**Net spin moment per atom outside the frozen 4f shells, volume per atom and formation energy for crystals that contain europium**

Here we look at 9 crystals that contain europium. For each one, the table gives the net spin moment per atom outside the frozen 4f shells, volume per atom and formation energy, calculated with PBE+U using VASP.

| crystal | structure | net moment per atom, without frozen 4f (μB) | volume per atom (Å³) | formation energy (eV/atom) |
|---|---|---|---|---|
| EuEr2Mn9 | R-3m | 0.1 | 16.04 | 0.17 |
| NdEuNi12P7 | P-6 | 0.3 | 12.73 | -0.71 |
| Sm2Eu3Ge8Sn2 | P-3m1 | 0.5 | 25.91 | -0.51 |
| EuHoNi8B2 | P6/mmm | 0.6 | 12.57 | -0.36 |
| SmEuCuS3 | Pnma | 1.2 | 22.58 | -1.92 |
| PrEuCuS3 | Pnma | 1.2 | 22.03 | -1.90 |
| EuEr2Pt2 | P4/mbm | 1.5 | 24.31 | -0.95 |
| Eu3Ho5MnGa3 | P6_3mc | 1.7 | 27.46 | -0.18 |
| SmEu2InCo3 | Cmcm | 1.8 | 22.90 | -0.04 |

If you compare the net spin moment per atom outside the frozen 4f shells with the formation energy, no clear pattern shows up in this table. The formation energy runs from -1.92 eV/atom for SmEuCuS3 up to 0.17 eV/atom for EuEr2Mn9.